Lattice parameter c and mean nearest-neighbour distance of crystals of space group Imm2

We calculated the lattice parameter c and mean nearest-neighbour distance of 6 crystals of space group Imm2 with BEEF-vdW. The runs were done in VASP 6.6.1. The table shows the results.

```
crystal     c (Å)  mean nearest-neighbour distance (Å)
BaHf2PbO6  5.9587                                 2.19
In5Sb2As3  6.3915                                 2.73
SrHf2PbO6  5.8743                                 2.19
Ga5Sb2As3  5.9497                                 2.54
CaHf2PbO6  5.7900                                 2.17
Al5Sb2As3  5.9239                                 2.53
```

Crystals with a larger lattice parameter c mostly have a larger mean nearest-neighbour distance. Compare BaHf2PbO6 and Al5Sb2As3. BaHf2PbO6 has a larger lattice parameter c, 5.9587 Å against 5.9239 Å. Yet its mean nearest-neighbour distance is smaller, 2.19 Å against 2.53 Å. The mean nearest-neighbour distance is largest for In5Sb2As3 (2.73 Å) and smallest for CaHf2PbO6 (2.17 Å). Consider Al5Sb2As3 2.53 Å, Ga5Sb2As3 2.54 Å, In5Sb2As3 2.73 Å. One element goes down a group from each crystal to the next. The mean nearest-neighbour distance rises every time.